For 6 crystals that contain oxygen, net spin moment per atom and band gap were calculated with HSE12s in the unnamed plane-wave code, and the table gives the results. The crystal structures were relaxed beforehand with r2SCAN. The mean atomic mass is not a calculated result but follows from the formula.

```
crystal             net moment per atom (μB)  band gap (eV)  mean atomic mass (u)
Ti5V3O16 (P1)                          0.125            3.1                    27
TiVO4 (P2_12_12_1)                     0.167            3.0                    27
TiV7O16 (P1)                           0.292            2.8                    28
VO2 (Pbca)                             0.333            2.6                    28
Ba2FePbO6 (Fm-3m)                      0.400            0.0                    63
CrAg2O2 (P-3m1)                        0.569            0.0                    60
```

CrAg2O2 has the largest net spin moment per atom in the table, 0.569 μB. The smallest belongs to Ti5V3O16, with 0.125 μB. Broadly, net spin moment per atom falls as band gap rises. Split by whether they contain titanium, the crystals give mean net spin moments per atom of 0.195 μB for the 3 that do and 0.434 μB for the others.